Crystals that contain barium compared by Debye temperature and formation energy

The table below lists the Debye temperature and formation energy of 9 crystals that contain barium, all calculated with PBEsol in VASP.

```
crystal             elastic Debye temperature (K)  formation energy (eV/atom)
BaSrCl4 (P4/mmm)                            214.2                      -2.573
Ba4Se3O (Pm-3m)                             228.5                      -2.014
BaWO4 (I4_1/a)                              258.3                      -2.701
Ba2CaWO6 (Fm-3m)                            427.8                      -2.894
Ba2ZrTiO6 (P4/mmm)                          571.4                      -3.298
BaMg2Bi2 (P-3m1)                            198.2                      -0.650
BaSn2PbO6 (P4/mmm)                          457.8                      -1.883
BaZr2SnO6 (Pmm2)                            445.5                      -2.960
Ba2Bi2Se3O2 (C2/m)                          206.3                      -1.539
```

In most cases, the crystal with the higher Debye temperature has the lower formation energy. A counterexample is found in BaSn2PbO6 and BaWO4: 457.8 K against 258.3 K in Debye temperature, so BaSn2PbO6 has the higher Debye temperature, but -1.883 eV/atom against -2.701 eV/atom in formation energy, so its formation energy is higher. The Debye temperature ranges from 198.2 K for BaMg2Bi2 to 571.4 K for Ba2ZrTiO6.